# Computed mean nearest-neighbour distance, density and density of states near the Fermi level for a set of crystals that contain germanium

For 9 crystals that contain germanium, the mean nearest-neighbour distance, density and density of states near the Fermi level were calculated with N12. The program used was VASP 6.6.1. The table below shows the results. The mean atomic mass in the table is not a result of the calculations. It follows directly from the chemical formula.

```
crystal            structure  mean atomic mass (u)  mean nearest-neighbour distance (Å)  density (g/cm³)  DOS within 0.2 eV of the Fermi level (states/eV per atom)
Si4GeSn3                P3m1                 67.64                                2.482              4.5                                                       0.02
SrNiGe3                 I4mm                 72.84                                2.514              6.6                                                       0.33
SrPdGe3                 I4mm                 82.39                                2.647              6.8                                                       0.36
SrRhGe3                 I4mm                 81.68                                2.588              7.0                                                       0.35
BaGeO3      cubic perovskite                 51.59                                2.111              7.2                                                       0.19
Co3NiSi3Ge                R3                 49.05                                2.314              7.3                                                       0.39
Co3PdSi3Ge                R3                 55.01                                2.336              7.7                                                       0.43
SrIrGe3                 I4mm                 99.55                                2.588              8.4                                                       0.34
NiPtGe2               Pmc2_1                 99.76                                2.394             11.5                                                       0.29
```

As a rule of thumb for this table, the larger the mean nearest-neighbour distance, the higher the mean atomic mass. Not every pair of crystals follows it. SrRhGe3 and NiPtGe2 do not follow this tendency. SrRhGe3 has the larger mean nearest-neighbour distance (2.588 Å against 2.394 Å), but its mean atomic mass is lower (81.68 u against 99.76 u). Among these crystals, the mean nearest-neighbour distance ranges from 2.111 Å for BaGeO3 to 2.647 Å for SrPdGe3.